## Work function and density of states near the Fermi level for a set of films with (11-20) faces that contain nitrogen

This table covers 15 films with (11-20) faces that contain nitrogen. For each, it gives the work function and density of states near the Fermi level, calculated with r2SCAN in VASP. Before these calculations, all structures had been relaxed with PBE.

| crystal | crystal structure | film | work function (eV) | DOS within 0.2 eV of the Fermi level (states/eV per atom) |
|---|---|---|---|---|
| TiNbN2(11-20) | P3m1 | 8.0 Å | 3.540 | 0.489 |
| ZrTiN2(11-20) | P-6m2 | 9.2 Å | 3.679 | 0.449 |
| Ta2Nb2CN3(11-20) | P3m1 | 4.5 Å | 4.112 | 0.781 |
| TaWN2(11-20) | P-6m2 | 7.3 Å | 4.667 | 0.441 |
| NbN(11-20) | WC type | 4.4 Å | 3.839 | 0.754 |
| Zr3MoN4(11-20) | P-6m2 | 7.8 Å | 3.709 | 0.555 |
| Ca2N(11-20) | R-3m | 5.4 Å | 2.380 | 0.579 |
| NbMoCN(11-20) | P3m1 | 4.4 Å | 3.947 | 0.390 |
| ZrTi3N4(11-20) | R-3m | 4.6 Å | 2.985 | 0.475 |
| MoN(11-20) | WC type | 5.7 Å | 4.458 | 0.376 |
| HfMoN2(11-20) | P-6m2 | 5.5 Å | 3.501 | 0.242 |
| B4AsPN2(11-20) | P3m1 | 4.4 Å | 5.235 | 0.095 |
| ZrWN2(11-20) | P-6m2 | 3.7 Å | 2.938 | 0.438 |
| Ru2N(11-20) | R-3m | 5.5 Å | 5.634 | 0.790 |
| TiNb2MoN4(11-20) | P-6m2 | 7.3 Å | 3.631 | 0.644 |

We find no clear link between density of states near the Fermi level and work function in these crystals.